# Computed density of states near the Fermi level and change in volume per atom of point defects in crystals that contain aluminium

For 8 point defects in crystals that contain aluminium, we calculated density of states near the Fermi level and change in volume per atom with r2SCAN as implemented in VASP, and the results are collected below.

```
crystal,crystal structure,defect,DOS within 0.4 eV of the Fermi level (states/eV per atom),change in volume (%)
AlCu,NiAs type,5.56% Au,0.2,1.58
Al2GaInSb4,P222,"Ti-doped, cell of 32 atoms",0.4,0.80
Al3NiPtRh,P4mm,"Ga-doped, cell of 24 atoms",0.4,0.23
HfAl2,cubic Laves,6.25% Au,0.3,0.12
TaAl3,Cmmm,"W-doped, cell of 36 atoms",0.4,-0.68
AlPt3,P4/mbm,8.33% Zn,0.4,-0.62
Al2Cu,I4/mcm,12.5% Pt,0.3,1.60
Zr2Al4C5,R-3m,25% Sn,0.1,5.32
```

On the whole, a crystal with a higher density of states near the Fermi level usually has a smaller change in volume per atom. Look at Ti-doped Al2GaInSb4 and HfAl2 with 6.25% Au to see that the rule is not strict: Ti-doped Al2GaInSb4 has a higher density of states near the Fermi level (0.4 states/eV per atom against 0.3 states/eV per atom), but a larger change in volume per atom (0.80 % against 0.12 %).